Density and volume per atom of crystals of space group R-3m that contain chlorine

Calculations with PBE in VASP provided the density and volume per atom of the 13 crystals of space group R-3m that contain chlorine in the table. Volumes calculated with PBE tend to exceed measured values slightly, so the densities are slightly underestimated.

| crystal | density (g/cm³) | volume per atom (Å³) |
|---|---|---|
| Ca2Cl | 1.7 | 36.7 |
| Li2Cl3 | 2.0 | 19.9 |
| NaLiCl2 | 2.1 | 19.9 |
| Li2ClF | 2.3 | 12.2 |
| Na2ClF | 2.4 | 17.7 |
| Al2HCl | 2.5 | 15.2 |
| SiCl | 2.7 | 19.2 |
| Rb2ClF | 3.1 | 30.0 |
| Sn3Cl2 | 3.8 | 36.9 |
| Zr4Cl | 4.6 | 28.6 |
| SnCl | 5.0 | 25.3 |
| InTe2Cl | 5.6 | 29.9 |
| MoCl | 5.7 | 19.0 |

With 36.9 Å³, the volume per atom of Sn3Cl2 is the largest in the set. With 12.2 Å³, that of Li2ClF is the smallest. Within this table, the density cannot be inferred from the volume per atom. The two show no clear trend. The relation used is density = 1.6605 × (mean atomic mass in u) / (volume per atom in Å³), with the density in g/cm³. A mean volume per atom of 17.3 Å³ is found for the 3 crystals that contain lithium, and one of 25.9 Å³ for the rest.